The substitution energy and gap between filled and empty levels given here for 16 point defects in crystals that contain strontium come from r2SCAN calculations in VASP.

```json
[
  {"crystal": "SrSiO3", "crystal structure": "cubic perovskite", "defect": "Bi-doped, cell of 40 atoms", "substitution energy (eV)": 6.187, "gap between filled and empty levels (eV)": 0.00},
  {"crystal": "SrCuAs", "crystal structure": "P6_3/mmc", "defect": "Zn-doped, cell of 24 atoms", "substitution energy (eV)": 0.511, "gap between filled and empty levels (eV)": 0.00},
  {"crystal": "Ba2SrTi3O9", "crystal structure": "Amm2", "defect": "Sc-doped, cell of 30 atoms", "substitution energy (eV)": 1.570, "gap between filled and empty levels (eV)": 0.00},
  {"crystal": "SrLiSb", "crystal structure": "Pnma", "defect": "Se-doped, cell of 24 atoms", "substitution energy (eV)": -0.242, "gap between filled and empty levels (eV)": 0.00},
  {"crystal": "Sr3Si2Sb4", "crystal structure": "C2/c", "defect": "S-doped, cell of 36 atoms", "substitution energy (eV)": -1.141, "gap between filled and empty levels (eV)": 0.00},
  {"crystal": "SrB6", "crystal structure": "Pm-3m", "defect": "La-doped, cell of 56 atoms", "substitution energy (eV)": -0.952, "gap between filled and empty levels (eV)": 0.00},
  {"crystal": "Sr3SiO", "crystal structure": "Pnma", "defect": "Sn-doped, cell of 40 atoms", "substitution energy (eV)": -0.892, "gap between filled and empty levels (eV)": 0.49},
  {"crystal": "SrCaO2", "crystal structure": "R-3m", "defect": "P-doped, cell of 28 atoms", "substitution energy (eV)": 6.800, "gap between filled and empty levels (eV)": 0.52},
  {"crystal": "Sr2TaGaO6", "crystal structure": "I4/m", "defect": "N-doped, cell of 30 atoms", "substitution energy (eV)": 5.243, "gap between filled and empty levels (eV)": 0.64},
  {"crystal": "SrGa2Te2Se2", "crystal structure": "Cccm", "defect": "Sb-doped, cell of 28 atoms", "substitution energy (eV)": 2.251, "gap between filled and empty levels (eV)": 0.65},
  {"crystal": "SrGaSiH", "crystal structure": "P3m1", "defect": "Al-doped, cell of 36 atoms", "substitution energy (eV)": -0.040, "gap between filled and empty levels (eV)": 0.70},
  {"crystal": "SrHBr", "crystal structure": "P4/nmm", "defect": "S-doped, cell of 48 atoms", "substitution energy (eV)": 2.501, "gap between filled and empty levels (eV)": 0.99},
  {"crystal": "SrTe", "crystal structure": "rock salt", "defect": "Ba-doped, cell of 32 atoms", "substitution energy (eV)": -0.056, "gap between filled and empty levels (eV)": 2.13},
  {"crystal": "BaSr2Ti3O9", "crystal structure": "P-3m1", "defect": "Zr-doped, cell of 30 atoms", "substitution energy (eV)": -0.561, "gap between filled and empty levels (eV)": 2.35},
  {"crystal": "Sr3Ti2O7", "crystal structure": "I4/mmm", "defect": "Zr-doped, cell of 48 atoms", "substitution energy (eV)": -0.168, "gap between filled and empty levels (eV)": 2.37},
  {"crystal": "Sr2GeS4", "crystal structure": "P2_1/m", "defect": "Pb-doped, cell of 28 atoms", "substitution energy (eV)": 3.761, "gap between filled and empty levels (eV)": 2.54}
]
```

Knowing the substitution energy says little here about the gap between filled and empty levels. Of these crystals, P-doped SrCaO2 has the highest substitution energy, at 6.800 eV, and S-doped Sr3Si2Sb4 the lowest substitution energy, at -1.141 eV.

All defects are neutral. Their energies are for atoms exchanged with the pure elements.